## Effective electron mass and minimum direct gap calculated for crystals of three elements

Calculations with LDA, run in VASP, gave the effective electron mass and minimum direct gap of 12 crystals of three elements, which are listed in the table. The calculations started from crystal structures that had been relaxed with PBE. Unlike the other columns, the mean atomic mass did not come from the calculations. It followed directly from the formula.

| crystal | structure | electron mass (mₑ) | mean atomic mass (u) | minimum direct gap (eV) |
|---|---|---|---|---|
| CaClF | P4/nmm | 0.68 | 31.51 | 5.45 |
| KAu2Br3 | Cmcm | 0.84 | 112.12 | 2.35 |
| TlGeI3 | P2_1/m | 0.33 | 131.54 | 1.96 |
| Na2SeO | P31m | 0.40 | 35.24 | 1.04 |
| Al3GaO6 | Cm | 0.36 | 24.67 | 3.60 |
| Ba3CaBr8 | Pm-3m | 0.44 | 90.94 | 3.56 |
| LiBiO3 | C2/c | 0.36 | 52.78 | 0.90 |
| Mg4CBr4 | I4/mmm | 0.12 | 47.65 | 0.81 |
| NaGeI3 | P2_1/m | 0.43 | 95.26 | 2.28 |
| MgWO4 | I4_1/amd | 1.74 | 45.36 | 4.40 |
| RbAu2Br3 | Cmcm | 0.42 | 119.85 | 1.27 |
| Na5LiS6 | Amm2 | 0.35 | 26.19 | 1.50 |

The effective electron mass and the minimum direct gap mostly rose together: crystals with a larger effective electron mass generally showed a larger minimum direct gap. Na2SeO did not follow this tendency. Its effective electron mass was larger than that of TlGeI3 (0.40 mₑ against 0.33 mₑ), yet its minimum direct gap was smaller, at 1.04 eV against 1.96 eV.